This covers 17 point defects in crystals that contain gallium. The defect formation energy and maximum shift of a host atom in the table were all obtained from PET-OMat-S calculations in UPET 0.3.1.

```
crystal,crystal structure,defect,defect formation energy (eV),max. shift of a host atom (Å)
Ga2BiAs,C222,"Bi vacancy, −1.5% biaxial strain in the (110) plane, cell of 31 atoms",1.065,0.78
Ga2BiSe4,P4/nnc,"Ga vacancy (site 1 of 2), cell of 27 atoms",4.175,0.65
Ga3InS6,R3,"In interstitial, cell of 31 atoms",0.950,0.57
Al2GaAs2P,P3m1,"As vacancy (next to 3 Al and 1 Ga), cell of 23 atoms",3.431,0.54
GaBO3,R-3c,"Li interstitial, cell of 41 atoms",0.248,0.34
Al2GaIn3N6,P3m1,"Al-on-In antisite (site 3 of 3), cell of 36 atoms",-3.307,0.26
YGa5Co,P4/mmm,"Y vacancy, cell of 27 atoms",2.716,0.19
Al2Ga4InN7,R3m,"N vacancy (site 3 of 7), cell of 41 atoms",2.360,0.16
GaIn3P4,R3m,"In vacancy (site 2 of 3), cell of 31 atoms",3.929,0.16
Al3Ga2Sb4As,R3m,"As-on-Al antisite (site 2 of 3), cell of 30 atoms",1.389,0.15
GaAlP2,Cm,"P vacancy (site 2 of 6), cell of 35 atoms",3.173,0.14
GaInAsP,P3m1,"Ga-on-In antisite, cell of 36 atoms",-0.418,0.14
GaAlN2,Cm,"Ga vacancy, −1% biaxial strain in the (11-20) plane, cell of 31 atoms",7.356,0.13
AlGa2P3,P3m1,"Ga-on-P antisite (site 1 of 6), cell of 36 atoms",2.457,0.13
ScAlGaInN4,P2/m,"Sc-on-In antisite, cell of 32 atoms",-4.645,0.07
Al2Ga2As3P,Cm,"Ga-on-As antisite (site 2 of 3), cell of 32 atoms",2.221,0.07
Sc2AlGaN4,P3m1,"N vacancy (next to 1 Al and 3 Sc), cell of 31 atoms",3.505,0.06
```

The maximum shift of a host atom and the defect formation energy don't appear to be related in any obvious way here. The 10 crystals that contain aluminium have a mean maximum shift of a host atom of 0.17 Å. The rest come to 0.40 Å.